Crystals of two elements: maximum zone-centre phonon frequency without LO shift and density

For 13 crystals of two elements, the table gives the maximum zone-centre phonon frequency without LO shift and density as calculated with BLYP in SIESTA.

```
crystal    structure  max. phonon at Γ, no LO shift (cm⁻¹)  density (g/cm³)
TiPt       CsCl type                                  98.5             12.0
TiRu       CsCl type                                 186.4              8.1
Ta3Ga          Pm-3n                                 208.4             14.1
NbRe            Cmmm                                 214.4             13.7
ZnCu            Pmma                                 232.3              8.0
MgTi3     Cu3Au type                                 287.6              3.8
V3Si           Pm-3n                                 310.8              5.5
Li3Ag          Fm-3m                                 364.1              3.2
MoP          WC type                                 372.9              6.8
TaC          WC type                                 461.2             13.3
ScN      zinc blende                                 470.7              3.3
AlN      zinc blende                                 616.6              3.1
TiO2        P4_2/nmc                                 616.6              4.2
```

The density ranges from 3.1 g/cm³ for AlN to 14.1 g/cm³ for Ta3Ga. Crystals with a higher density tend to have a lower maximum zone-centre phonon frequency without LO shift, although the trend is not strict. Compared with MgTi3, TaC has a higher density (13.3 g/cm³ against 3.8 g/cm³) but a higher maximum zone-centre phonon frequency without LO shift (461.2 cm⁻¹ against 287.6 cm⁻¹), contrary to the trend. Compared with measurement, BLYP usually gives slightly larger volumes and therefore slightly lower densities.